**Results for point defects in crystals that contain sulfur: density of states near the Fermi level and change in volume per atom**

The table lists the density of states near the Fermi level and change in volume per atom of 18 point defects in crystals that contain sulfur. All values were calculated with PBE+D3(BJ) in VASP.

| crystal | crystal structure | defect | DOS within 0.4 eV of the Fermi level (states/eV per atom) | change in volume (%) |
|---|---|---|---|---|
| PtSeS | P3m1 | I-doped, cell of 27 atoms | 0.24 | 6.18 |
| Pt5Te4Se5S | Cm | 10% Sb | 0.33 | 3.02 |
| NbMoS4 | P-6m2 | 6.25% Bi | 0.48 | 2.11 |
| Sn2TeSeS2 | P3m1 | 25% Bi, −0.75% biaxial strain in the (0001) plane | 0.31 | 2.11 |
| ReSnS4 | P-6m2 | Br-doped, cell of 24 atoms | 0.47 | 1.96 |
| ReMo3Se2S6 | Cm | 8.33% Cl | 0.18 | 1.49 |
| WMoTe2S2 | Pm | 12.5% Sb | 0.31 | 1.32 |
| ScNbSe2S2 | P3m1 | 12.5% Cl | 0.61 | 1.01 |
| Ta2Se3S | P3m1 | Br-doped, cell of 24 atoms | 0.54 | 0.84 |
| Pt2TeSe2S | P3m1 | As-doped, cell of 24 atoms | 0.28 | 0.64 |
| Pt3Se4S2 | P-3m1 | Ga-doped, cell of 36 atoms | 0.20 | 0.51 |
| Hf3TeSe3S2 | P3m1 | Sb-doped, cell of 36 atoms | 0.23 | 0.47 |
| TaW3Te2S6 | P3m1 | Sb-doped, cell of 36 atoms | 0.17 | -0.25 |
| TaWS4 | P-6m2 | V-doped, +1% biaxial strain in the (0001) plane, cell of 24 atoms | 0.31 | -0.49 |
| TaWSe2S2 | P-6m2 | N-doped, cell of 24 atoms | 0.43 | -1.03 |
| TaMoSeS3 | P3m1 | Re-doped, cell of 24 atoms | 0.45 | -1.09 |
| ZrHfTeS3 | P3m1 | 8.33% As | 0.24 | -1.17 |
| TaMoSe2S2 | R3m | Cl-doped, cell of 24 atoms | 0.44 | -1.47 |

Sorted by density of states near the Fermi level, the table starts with Sb-doped TaW3Te2S6 at 0.17 states/eV per atom. It ends with ScNbSe2S2 with 12.5% Cl at 0.61 states/eV per atom. The densities of states near the Fermi level and the changes in volume per atom of these crystals appear unrelated.